**Volumes per atom in a set of crystals of space group P-62m**

Here are 6 crystals of space group P-62m. The columns show volumes per atom. These are calculated values. The method is PBE, and the program is VASP. The mean atomic mass is not a calculated result. It follows from the formula.

| crystal | mean atomic mass (u) | volume per atom (Å³) |
|---|---|---|
| TaRu2 | 127.7 | 15.24 |
| PdGe3 | 81.1 | 18.60 |
| As5S | 67.8 | 20.04 |
| Al3S4I | 42.0 | 30.30 |
| Al3B2As | 29.6 | 17.27 |
| B4N3 | 12.2 | 11.02 |

Among these crystals, Al3S4I has the largest volume per atom. B4N3 has the smallest one. Compare the volume per atom with the mean atomic mass. No clear pattern appears.